Calculated band gap, density and formation energy for crystals that contain scandium

This file holds band gap, density and formation energy for 9 crystals that contain scandium. The values come from PBE calculations run in VASP 6.6.1. The column for mean atomic mass is taken from the formula. No calculation was needed for it.

\begin{tabular}{lrrrr}
\hline
crystal & band gap (eV) & density (g/cm³) & mean atomic mass (u) & formation energy (eV/atom) \\
\hline
Sc2Hf2InN5 (R-3m) & 0.479 & 7.992 & 63 & -1.480 \\
ScNbVMo (Pm) & 0.000 & 6.911 & 71 & 0.150 \\
Sc3Tl (Cu3Au type) & 0.000 & 6.032 & 85 & -0.180 \\
Sc3C2I (P-3m1) & 0.287 & 4.611 & 48 & -0.743 \\
YSc2Al2N5 (Immm) & 0.579 & 4.488 & 30 & -1.369 \\
Sc2Zn2O5 (P6\_3/mmc) & 2.459 & 4.391 & 33 & -2.521 \\
Sc2InB3N6 (Amm2) & 0.000 & 4.044 & 27 & -0.080 \\
ScB2N3 (C2/m) & 0.000 & 3.292 & 18 & -1.103 \\
LiScS2 (P-6m2) & 1.046 & 2.280 & 29 & -1.615 \\
\hline
\end{tabular}

In most cases, the density is higher where the mean atomic mass is higher. This is a tendency, not a rule. Compare Sc3Tl and Sc2Hf2InN5. Sc3Tl has the higher mean atomic mass, 85 u against 63 u. But its density is lower, 6.032 g/cm³ against 7.992 g/cm³. The atoms of Sc3Tl are heavier than those of Sc2Hf2InN5. Yet Sc3Tl is the less dense one. The reason is volume. Each atom in Sc3Tl takes up 23.3 Å³, against 13.1 Å³ in Sc2Hf2InN5. Sc2Hf2InN5 has the highest density in the table, 7.992 g/cm³. LiScS2 has the lowest density, 2.280 g/cm³.